Volume per atom, density of states near the Fermi level and Fermi velocity for a set of crystals that contain tellurium

Below are volume per atom, density of states near the Fermi level and Fermi velocity for 8 crystals that contain tellurium, as obtained from calculations with r2SCAN in VASP 6.6.1.

```
crystal             volume per atom (Å³)  DOS within 0.2 eV of the Fermi level (states/eV per atom)  mean Fermi velocity (×10⁵ m/s)
TiTe (WC type)                      21.3                                                        0.3                             2.0
PdTeSe (P3m1)                       22.5                                                        0.4                             6.0
ZnTe (NiAs type)                    23.7                                                        0.3                             5.0
GaAuTe2 (P-3m1)                     24.9                                                        0.4                             7.3
CuTe (zinc blende)                  24.9                                                        0.7                             6.3
AsTe (NiAs type)                    25.9                                                        0.6                             9.1
TlAuTe2 (I-4m2)                     30.6                                                        0.6                             5.7
LaTe (wurtzite)                     44.7                                                        1.9                             1.6
```

A larger volume per atom mostly goes with a higher density of states near the Fermi level in this table. AsTe and CuTe do not follow this tendency. AsTe has the larger volume per atom (25.9 Å³ against 24.9 Å³), but its density of states near the Fermi level is lower (0.6 states/eV per atom against 0.7 states/eV per atom). LaTe has the largest volume per atom, at 44.7 Å³. TiTe has the smallest, at 21.3 Å³.